**Maximum zone-centre phonon frequency without LO shift, formation energy and bulk modulus calculated for crystals of space group C2/m that contain oxygen**

The table below lists the maximum zone-centre phonon frequency without LO shift, formation energy and bulk modulus of 9 crystals of space group C2/m that contain oxygen. All values were calculated with MACE-MPA-0 in MACE.

| crystal | max. phonon at Γ, no LO shift (cm⁻¹) | formation energy (eV/atom) | bulk modulus (GPa) |
|---|---|---|---|
| Na3Y2ScO6 | 484 | -2.93 | 88.7 |
| Ba2LaAg5O6 | 490 | -1.44 | 72.3 |
| YInCu2O4 | 623 | -1.86 | 113.2 |
| Li2CdSiO4 | 646 | -2.08 | 101.6 |
| AlInCu2O4 | 654 | -1.68 | 140.7 |
| MgTiCu2O4 | 699 | -2.12 | 131.7 |
| HfGa4O8 | 749 | -2.39 | 139.8 |
| Sr2HfTiO6 | 793 | -3.41 | 163.9 |
| Mg2SiSn2O8 | 796 | -2.22 | 105.2 |

The highest bulk modulus in the table belongs to Sr2HfTiO6 (163.9 GPa), and the lowest belongs to Ba2LaAg5O6 (72.3 GPa). In most cases, a higher maximum zone-centre phonon frequency without LO shift goes together with a higher bulk modulus. One exception: Mg2SiSn2O8 has a higher maximum zone-centre phonon frequency without LO shift than AlInCu2O4 (796 cm⁻¹ against 654 cm⁻¹), while the bulk modulus of Mg2SiSn2O8 is lower (105.2 GPa against 140.7 GPa). Li2CdSiO4 and AlInCu2O4 have nearly the same maximum zone-centre phonon frequency without LO shift (646 cm⁻¹ and 654 cm⁻¹), yet their values of bulk modulus differ clearly: 101.6 GPa and 140.7 GPa. Calculations of this kind do not show whether all of these crystals can be made, and some of them exist only on paper.